### Crystals that contain vanadium: density of states near the Fermi level and degree of spin polarisation near the Fermi level

I calculated the density of states near the Fermi level and degree of spin polarisation near the Fermi level of 13 crystals that contain vanadium with r2SCAN, running GPAW, and set out the values in the table below.

```
crystal   structure  DOS within 0.2 eV of the Fermi level (states/eV per atom)  degree of spin polarisation (%)
VTlAgF6       F-43m                                                      0.918                              100
VFeO3           R3c                                                      0.880                               11
VCu3       P6_3/mmc                                                      0.861                               41
VCl       rock salt                                                      0.850                               78
Ti3VN4        Pm-3m                                                      0.525                               29
V2IrRuO6         R3                                                      0.503                              100
VHO2           Cmcm                                                      0.448                              100
Nb2VCN2        I4mm                                                      0.429                               33
VO2        I4_1/amd                                                      0.411                              100
RbV2SbO6      I-42m                                                      0.354                              100
RbV2BiO6      I-42m                                                      0.317                              100
Zr2HfVN4       Pmm2                                                      0.265                                7
NbVO4          Cmmm                                                      0.228                               93
```

For these crystals, density of states near the Fermi level and degree of spin polarisation near the Fermi level seem to vary independently of one another.